Calculated lattice parameter a and density of crystals of space group I-42m

We calculate the lattice parameter a and density of 7 crystals of space group I-42m with PBEsol+U, using SIESTA, and collect the results in the table below.

| crystal | a (Å) | density (g/cm³) |
|---|---|---|
| Zr2HfTiSe8 | 6.485 | 6.2 |
| TiAl2PbO6 | 5.223 | 6.6 |
| KLaTi2O6 | 5.494 | 5.2 |
| Rb3TaO8 | 7.052 | 4.8 |
| Zr2HfTiO8 | 5.027 | 6.8 |
| Zr2HfTiS8 | 6.139 | 4.6 |
| Rb3VO8 | 6.955 | 3.8 |

- The lattice parameter a is largest for Rb3TaO8, at 7.052 Å, and smallest for Zr2HfTiO8, at 5.027 Å.
- Sort the table by lattice parameter a, and the density mostly decreases along it.
- Zr2HfTiSe8 does not fit this tendency: its lattice parameter a is larger than that of KLaTi2O6 (6.485 Å against 5.494 Å), yet its density is higher, 6.2 g/cm³ against 5.2 g/cm³.